Computed formation energy, band gap and mean nearest-neighbour distance across crystals that contain strontium

So far, 7 crystals that contain strontium have been calculated with PBE in VASP 6.6.1, and their formation energy, band gap and mean nearest-neighbour distance are listed in the table.

```
crystal       structure  formation energy (eV/atom)  band gap (eV)  mean nearest-neighbour distance (Å)
SrBiBrO2           Cmcm                       -1.98           3.16                               2.5248
Sr2HfPbO6          I4/m                       -2.54           2.15                               2.1963
Ba3SrCl4O2           Cm                       -2.60           3.54                               2.7118
K5Sr2Bi3         I4/mmm                       -0.55           0.00                               3.6331
Sr2Si              Pnma                       -0.37           0.35                               3.2085
Ba2SrZr2SnO9       P3m1                       -2.93           3.88                               2.2615
SrNi4PbO6          Cmmm                       -1.11           0.00                               2.0030
```

With some exceptions, the crystals whose band gap is larger show a lower formation energy. For Sr2Si and SrNi4PbO6, things go the other way: Sr2Si leads in band gap with 0.35 eV against 0.00 eV, but its formation energy is higher, at -0.37 eV/atom compared with -1.11 eV/atom.